We calculated the density, mean nearest-neighbour distance and density of states near the Fermi level of 8 crystals that contain indium. The calculations used r2SCAN and were run in the unnamed plane-wave code.

```
crystal,density (g/cm³),mean nearest-neighbour distance (Å),DOS within 0.2 eV of the Fermi level (states/eV per atom)
Ca6InAg (P-6m2),2.9,3.47,1.180
KNaInHg (P4/nmm),5.1,3.42,0.531
InCuSn2 (P4/mmm),7.6,3.14,0.407
In4Ag3 (Amm2),8.5,2.93,0.342
In2Ni (I4/mcm),8.6,2.71,0.415
InBi (NiAs type),8.7,3.14,0.554
In2Ru (Fddd),10.0,2.79,0.115
InAuPd2 (P-3m1),12.6,2.75,0.386
```

InAuPd2 has the highest density in the table, 12.6 g/cm³. Ca6InAg has the lowest, 2.9 g/cm³. Crystals with a higher density mostly have a smaller mean nearest-neighbour distance. Compare In2Ru with In2Ni. The density is 10.0 g/cm³ for In2Ru and 8.6 g/cm³ for In2Ni. The mean nearest-neighbour distance is 2.79 Å for In2Ru and 2.71 Å for In2Ni, so it is larger for the crystal with the higher density.